For this exercise we took 13 crystals of three elements and calculated their volume per atom and Fermi velocity with WC, using GPAW 26.7.0. The results are in the table.

```
crystal,structure,volume per atom (Å³),mean Fermi velocity (×10⁵ m/s)
Cd2BiCl,R3m,33.68,4.384
GeSnPb2,P-4m2,34.61,6.872
LiInSn,half-Heusler,22.38,11.307
HfTaB2,P4/mmm,12.76,7.704
YAlAs2,P4/mmm,21.84,5.896
BeGaPt2,Heusler,13.27,7.300
InAu2Pd,P3m1,17.76,7.483
GaPt2Re,Heusler,15.14,2.878
NbMoC2,P4/mmm,10.60,6.807
InNiSn,half-Heusler,19.31,9.277
Zr2NiAg,P4/mmm,17.47,3.830
MnInNi2,Heusler,13.27,4.681
LiZn2Rh,Heusler,13.23,8.618
```

In this set of crystals, the volume per atom told us little about the Fermi velocity. We saw no clear pattern between them. The largest volume per atom in the table belonged to GeSnPb2, with 34.61 Å³, and the smallest to NbMoC2, with 10.60 Å³.